### Calculated volume per atom and density of states near the Fermi level of crystals of space group P6_3/mmc

For 14 crystals of space group P6_3/mmc, the volume per atom and density of states near the Fermi level were computed with revTPSS. The program used was VASP. The table summarises the results. Only the mean atomic mass is not a calculated quantity here, as it follows from the formula.

<table>
<tr><th>crystal</th><th>volume per atom (Å³)</th><th>DOS within 0.2 eV of the Fermi level (states/eV per atom)</th><th>mean atomic mass (u)</th></tr>
<tr><td>Sr</td><td>54.467</td><td>1.353</td><td>88</td></tr>
<tr><td>Zr2AlC</td><td>17.198</td><td>0.326</td><td>55</td></tr>
<tr><td>Ag</td><td>16.675</td><td>0.269</td><td>108</td></tr>
<tr><td>Ta2GaC</td><td>14.008</td><td>0.367</td><td>111</td></tr>
<tr><td>Ba</td><td>62.548</td><td>1.757</td><td>137</td></tr>
<tr><td>Ni2Si</td><td>10.562</td><td>0.551</td><td>48</td></tr>
<tr><td>Ni2Sn</td><td>13.411</td><td>0.600</td><td>79</td></tr>
<tr><td>Ni3Sn</td><td>12.392</td><td>0.589</td><td>74</td></tr>
<tr><td>Cr2AlC</td><td>10.839</td><td>0.786</td><td>36</td></tr>
<tr><td>HfC</td><td>14.621</td><td>0.084</td><td>95</td></tr>
<tr><td>Pt3Sn</td><td>16.122</td><td>0.547</td><td>176</td></tr>
<tr><td>Cr3Pt</td><td>12.297</td><td>1.175</td><td>88</td></tr>
<tr><td>Mg</td><td>22.704</td><td>0.431</td><td>24</td></tr>
<tr><td>Ni2Ge</td><td>11.162</td><td>0.580</td><td>63</td></tr>
</table>

We find no clear connection between volume per atom and density of states near the Fermi level among these crystals.